**Degree of spin polarisation near the Fermi level, net spin moment per atom and density of states near the Fermi level of crystals of three elements**

Below are 11 crystals of three elements with their degree of spin polarisation near the Fermi level, net spin moment per atom and density of states near the Fermi level. We computed them with BEEF-vdW, using VASP.

\begin{tabular}{lrrrr}
\hline
crystal & structure & degree of spin polarisation (\%) & net moment per atom (μB) & DOS within 0.2 eV of the Fermi level (states/eV per atom) \\
\hline
LaMnGe & P4/nmm & 66.6 & 0.6 & 0.86 \\
MnGa4Ir3 & Im-3m & 65.2 & 0.1 & 0.57 \\
Ga2Fe2S5 & P-3m1 & 64.1 & 0.8 & 0.74 \\
SrRuO3 & I4/mcm & 59.5 & 0.4 & 0.37 \\
La2NiO4 & I4/mmm & 59.1 & 0.2 & 0.29 \\
Fe2NiPt5 & I4/mmm & 51.7 & 1.1 & 1.01 \\
Fe2PdPt5 & I4/mmm & 42.8 & 1.1 & 1.06 \\
Ga4CoIr3 & Im-3m & 41.8 & 0.1 & 0.38 \\
MnFe2Pt5 & I4/mmm & 33.3 & 1.5 & 0.83 \\
SrVO3 & cubic perovskite & 18.7 & 0.1 & 0.36 \\
TiAlCu & Imma & 9.2 & 0.4 & 0.73 \\
\hline
\end{tabular}

For the 3 crystals that contain platinum, the net spin moment per atom averages 1.2 μB. The remaining crystals average 0.3 μB. Where the density of states near the Fermi level is higher, the net spin moment per atom is usually larger too. Not all crystals follow this. MnGa4Ir3 has a higher density of states near the Fermi level than SrRuO3, 0.57 states/eV per atom against 0.37 states/eV per atom. Its net spin moment per atom, 0.1 μB, is still smaller than the 0.4 μB of SrRuO3.